### Table of maximum atomic spin moment, formation energy and volume per atom for crystals that contain gallium

Calculated with PBE in VASP: maximum atomic spin moment, formation energy and volume per atom for 11 crystals that contain gallium. The mean atomic mass column comes from the formula, not from the calculations.

```
crystal        structure  max. spin moment of an atom (μB)  formation energy (eV/atom)  volume per atom (Å³)  mean atomic mass (u)
LuGaNi              Pnma                              0.00                      -0.664                  17.1                 101.1
Hf2Ga8Ni          P4/mmm                              0.00                      -0.341                  16.7                  88.5
Nb3Cr2Al2Ga11       Cmmm                              2.27                      -0.211                  15.7                  66.9
YGaNi               Pnma                              0.00                      -0.648                  18.1                  72.4
LaGa3Fe10           Fmm2                              2.41                      -0.131                  14.0                  64.8
Ga2NiRh4Sb          Pbam                              0.00                      -0.398                  14.8                  91.4
Mg2MnAl2Ga          C2/m                              2.00                      -0.144                  16.8                  37.9
Hf6Al8Ga8Co7       Fm-3m                              0.00                      -0.437                  14.9                  77.8
Zr2Ga8Co          P4/mmm                              0.00                      -0.437                  16.8                  72.7
CaAlGa2Ni2          Cmcm                              0.00                      -0.512                  16.6                  54.0
Al2GaFe         P4_2/mnm                              0.00                      -0.313                  15.8                  44.9
```

On the whole, formation energy follows maximum atomic spin moment: the larger the maximum atomic spin moment, the higher the formation energy, with exceptions. Nb3Cr2Al2Ga11 and Mg2MnAl2Ga go against this: Nb3Cr2Al2Ga11 has the larger maximum atomic spin moment (2.27 μB against 2.00 μB) but the lower formation energy (-0.211 eV/atom against -0.144 eV/atom). The 5 crystals that contain nickel have a mean formation energy of -0.513 eV/atom, the rest -0.279 eV/atom. The highest formation energy belongs to LaGa3Fe10 (-0.131 eV/atom), the lowest formation energy to LuGaNi (-0.664 eV/atom).